### Calculated density and volume per atom of crystals of space group P3m1

Scope: 12 crystals of space group P3m1. Quantities: density and volume per atom. Method: r2SCAN, run in GPAW 26.7.0. The mean atomic mass is not a calculated result. It follows from the chemical formula.

```
crystal      density (g/cm³)  mean atomic mass (u)  volume per atom (Å³)
Si2GeSnO8               2.54                    31                20.420
Al6Sb2P3N               3.30                    43                21.460
MgAl2GeC                3.50                    33                15.458
Al4SbAs3                3.85                    57                24.473
MoSi3C4                 4.32                    29                10.963
Zn4SeS3                 4.48                    55                20.224
Cd4SeS3                 4.96                    78                26.144
SnGeSiC                 5.20                    58                18.492
AlGa5As2N4              5.44                    48                14.803
HgPbSe2                 6.84                   141                34.327
MgSn2Pb3Se6             6.91                   113                27.178
Ti3Nb2Cu5               7.25                    65                14.819
```

Crystals with a higher mean atomic mass mostly have a larger volume per atom as well. Compare Ti3Nb2Cu5 and Al6Sb2P3N. The mean atomic mass is 65 u for Ti3Nb2Cu5 and 43 u for Al6Sb2P3N, and the volume per atom is 14.819 Å³ for Ti3Nb2Cu5 and 21.460 Å³ for Al6Sb2P3N. The crystal with the higher mean atomic mass thus has the smaller volume per atom, against the tendency. Likewise, AlGa5As2N4 and Si2GeSnO8 do not follow the tendency: although the mean atomic mass of AlGa5As2N4 (48 u) is higher than that of Si2GeSnO8 (31 u), the volume per atom of AlGa5As2N4 (14.803 Å³) is smaller than that of Si2GeSnO8 (20.420 Å³). For the 4 crystals that contain selenium, the mean volume per atom is 26.968 Å³, compared with 17.611 Å³ for the others. HgPbSe2 has the largest volume per atom in the table, 34.327 Å³, and MoSi3C4 the smallest, 10.963 Å³.